This update covers 14 crystals that contain titanium, with the formation energy and minimum direct gap of each calculated with PBEsol in VASP.

```
crystal	structure	formation energy (eV/atom)	minimum direct gap (eV)
TiC	zinc blende	-0.14	0.353
HfTi2SiC4	P3m1	-0.16	0.828
Ti2GaCuO6	R3	-2.38	1.038
CaTi2ZnO6	P4/mmm	-2.59	1.105
HfTiS4	I4_1/amd	-1.22	1.241
Ti3N2O3	Cmc2_1	-2.43	1.799
Ti2Sb2O7	Fd-3m	-2.24	1.874
ZrTiO4	P2_1/c	-3.30	2.162
BaSrTi2O6	Pm	-3.25	2.329
TiGe2S2O4	P1	-1.55	2.365
NaLiTiMoO6	R3	-2.42	2.407
Ba3ZrTi2O9	Amm2	-3.31	2.877
Zr2HfTiO8	P2	-3.44	2.978
BaSrTiSnO6	I-4	-2.78	3.073
```

The formation energy ranges from -3.44 eV/atom for Zr2HfTiO8 up to -0.14 eV/atom for TiC. On the whole, the formation energy goes down as the minimum direct gap goes up, although some crystals may not fit the trend. TiGe2S2O4 and CaTi2ZnO6 go against this. The minimum direct gap of TiGe2S2O4 is larger (2.365 eV versus 1.105 eV), but its formation energy, -1.55 eV/atom, is higher than the -2.59 eV/atom of CaTi2ZnO6. Splitting the table, we find a mean formation energy of -2.70 eV/atom for the 11 crystals that contain oxygen and -0.51 eV/atom for the others. Compare BaSrTi2O6 and TiGe2S2O4. Their minimum direct gap values, 2.329 eV and 2.365 eV, are nearly equal, whereas their formation energy values, -3.25 eV/atom and -1.55 eV/atom, are clearly apart.